### Crystals of space group I-4m2 and their mean nearest-neighbour distance and density

The table holds 14 crystals of space group I-4m2. It lists their mean nearest-neighbour distance and density. UPET 0.3.1 was used to compute these with PET-OMat-S. The mean atomic mass does not come from the calculations. The formula fixes it.

```
crystal    mean nearest-neighbour distance (Å)  mean atomic mass (u)  density (g/cm³)
ZrFePdSi2                               2.4625                    62              6.9
InP                                     2.5805                    73              4.6
Al2TlP3                                 2.4295                    59              4.2
KLiZnS2                                 2.6134                    35              2.8
Al2Ga3P5                                2.3836                    42              3.3
AlSb2P3                                 2.5360                    61              3.9
ScSnSe2I                                2.7801                    90              4.4
NbAlSi2O8                               1.6964                    25              4.2
Ga3P2N                                  2.2134                    48              4.5
Al2InB5N8                               1.6605                    21              4.2
NbCrO4                                  2.0103                    35              4.6
Hf4CN                                   2.2363                   123             12.6
Hg3SeS2                                 2.6228                   124              7.3
MgZn2S3                                 2.3822                    42              3.3
```

Crystals with a higher mean atomic mass mostly have a larger mean nearest-neighbour distance as well. This is a tendency, not a strict rule. An exception: Hf4CN has a mean atomic mass of 123 u, above the 35 u of KLiZnS2. Its mean nearest-neighbour distance, 2.2363 Å, is smaller than the 2.6134 Å of KLiZnS2. Of all crystals here, ScSnSe2I has the largest mean nearest-neighbour distance. Its value is 2.7801 Å. The smallest mean nearest-neighbour distance is that of Al2InB5N8, at 1.6605 Å.